Listed below are the density, mean nearest-neighbour distance and formation energy of 9 crystals of space group P2/m, as calculated using SevenNet-0 and the SevenNet code.

| crystal | density (g/cm³) | mean nearest-neighbour distance (Å) | formation energy (eV/atom) |
|---|---|---|---|
| Mg2ZnCd3S6 | 4.49 | 2.5338 | −0.781 |
| Y4As3F3 | 4.49 | 2.3808 | −2.358 |
| Mg2ZnCd3Se6 | 5.55 | 2.6432 | −0.693 |
| ScAlGaInN4 | 6.03 | 2.1631 | −0.679 |
| Mg2ZnCd3O6 | 6.15 | 2.1276 | −1.558 |
| TiIrRu2O8 | 7.27 | 1.9729 | −1.449 |
| Fe2Ni4CuPt | 10.62 | 2.4732 | 0.006 |
| Cu5Pt3 | 13.88 | 2.6122 | −0.156 |
| TiW7 | 17.08 | 2.6838 | −0.098 |

Replacing one element by the next member of its group does not shift the density in a single direction: Mg2ZnCd3O6 6.15 g/cm³, Mg2ZnCd3S6 4.49 g/cm³, Mg2ZnCd3Se6 5.55 g/cm³. The data suggest that the formation energy is generally higher in crystals whose density is higher. An exception is Mg2ZnCd3O6: its density (6.15 g/cm³) is higher than that of Mg2ZnCd3S6 (4.49 g/cm³), yet its formation energy (−1.558 eV/atom) is lower than that of Mg2ZnCd3S6 (−0.781 eV/atom). For the 3 crystals that contain cadmium, the mean density amounts to 5.40 g/cm³. The remaining crystals average 9.89 g/cm³.